This table holds the calculated band gap and volume per atom of 12 crystals that contain barium. The calculations were done in the unnamed code at the r2SCAN level. No calculation is involved in the mean atomic mass. It is fixed by the formula.

| crystal | structure | mean atomic mass (u) | band gap (eV) | volume per atom (Å³) |
|---|---|---|---|---|
| Ba4PbO5 | I4/m | 83.65 | 2.5 | 20.52 |
| BaSrCd4P4 | C2/m | 79.85 | 1.2 | 24.91 |
| BaSi2 | Pnma | 64.50 | 1.0 | 29.53 |
| Ba2Nb2O7 | C2/m | 52.04 | 4.8 | 20.41 |
| BaZr2PbO6 | Cm | 62.30 | 4.0 | 14.78 |
| Ba2ZrGeO6 | P4/mmm | 53.45 | 2.3 | 13.50 |
| Ba4MgO5 | I4/m | 65.36 | 2.7 | 18.78 |
| BaSe3 | C2/m | 93.56 | 0.0 | 29.57 |
| Ba2ZrHfO6 | Fm-3m | 64.04 | 3.9 | 14.72 |
| Ba3SrNb2Al2O12 | I4mm | 46.57 | 0.8 | 12.67 |
| Ba2SrHf3O9 | Cmmm | 69.45 | 4.2 | 14.37 |
| BaY2NiO5 | Immm | 50.43 | 1.6 | 13.65 |

Crystals with a higher mean atomic mass mostly have a larger volume per atom as well. Ba2SrHf3O9 and Ba2Nb2O7 go against this tendency. With a mean atomic mass of 69.45 u, Ba2SrHf3O9 is above Ba2Nb2O7 (52.04 u), while the volume per atom of Ba2SrHf3O9, 14.37 Å³, is smaller than that of Ba2Nb2O7, 20.41 Å³. Of all crystals here, Ba3SrNb2Al2O12 comes out with the smallest volume per atom, 12.67 Å³. At the other end is BaSe3, with 29.57 Å³. Not all of these crystals may be possible to make, and calculations of this kind can't tell us which. Some exist only on paper.